The values of product of resistivity and mean free path and lattice parameter c shown here for 8 crystals of the CdI2 type were obtained from calculations with PBEsol, run in VASP 6.6.1.

| crystal | resistivity × mean free path (×10⁻¹⁶ Ω m²) | c (Å) |
|---|---|---|
| V2C | 23.35 | 4.4807 |
| Al2Pt | 10.65 | 6.2155 |
| Cu2Ir | 7.97 | 6.2762 |
| Ag2H | 14.59 | 4.8871 |
| Cu2Rh | 7.12 | 6.2577 |
| Pt2Rh | 3.55 | 6.6965 |
| Ni2Rh | 4.62 | 6.1317 |
| Ge2O | 7.43 | 5.7752 |

The largest product of resistivity and mean free path in the table belongs to V2C (23.35 ×10⁻¹⁶ Ω m²), the smallest to Pt2Rh (3.55 ×10⁻¹⁶ Ω m²). As a rule, though not without exceptions, the lattice parameter c is smaller for crystals whose product of resistivity and mean free path is larger. The tendency does not hold for Cu2Ir and Ni2Rh. Although the product of resistivity and mean free path of Cu2Ir is larger (7.97 ×10⁻¹⁶ Ω m² compared with 4.62 ×10⁻¹⁶ Ω m²), its lattice parameter c of 6.2762 Å is larger than the 6.1317 Å of Ni2Rh.